The table covers 16 point defects in crystals that contain iron. Their maximum atomic spin moment and density of states near the Fermi level were not measured but calculated, using PBEsol as implemented in VASP.

```
crystal    crystal structure                                                          defect  max. spin moment of an atom (μB)  DOS within 0.4 eV of the Fermi level (states/eV per atom)
Fe2B                  I4/mcm                                                          25% Ga                             1.938                                                       0.84
FePd                    R-3m                                                        12.5% Ni                             2.809                                                       0.94
Fe2NiPt               P4/mmm                                                        12.5% Co                             2.706                                                       0.84
AlGaFe3                 R-3m                                                        16.7% Cd                             1.895                                                       0.80
GeFe2O4               spinel                                      Bi-doped, cell of 28 atoms                             3.632                                                       0.43
AlFe2O4               spinel                                      Pb-doped, cell of 28 atoms                             3.784                                                       0.55
Fe2Ni3Pt3               P4mm                                                        8.33% Au                             3.049                                                       0.99
Fe4SbAs                 P4mm                             Sb-on-As antisite, cell of 24 atoms                             2.346                                                       1.01
InFe2Sb                P-6m2                                                         16.7% P                             2.311                                                       0.82
Zr2Fe                 I4/mcm                             Fe-on-Zr antisite, cell of 24 atoms                             2.447                                                       1.13
Fe                      R-3m                  5% Co, +4.5% biaxial strain in the (111) plane                             2.388                                                       0.88
Fe2Co3Ni3               P4mm                                                        8.33% Zn                             2.660                                                       0.92
FeNi3B4                   Pm                                O interstitial, cell of 33 atoms                             0.380                                                       0.41
TaFeB                  P-62m                                       O-doped, cell of 27 atoms                             0.409                                                       0.49
FeCo2NiB4               Amm2  B vacancy (next to 2 B, 3 Co, 2 Fe and 2 Ni), cell of 23 atoms                             0.599                                                       0.64
Li2FeCl4                Cmmm                             Cl-on-Li antisite, cell of 28 atoms                             3.681                                                       0.40
```

The highest density of states near the Fermi level in the table belonged to the Fe-on-Zr antisite in Zr2Fe (1.13 states/eV per atom), the lowest to the Cl-on-Li antisite in Li2FeCl4 (0.40 states/eV per atom). In this set, the maximum atomic spin moment did not follow the density of states near the Fermi level in any clear way. The mean density of states near the Fermi level was 0.59 states/eV per atom for the 4 crystals that contain boron and 0.81 states/eV per atom for the rest.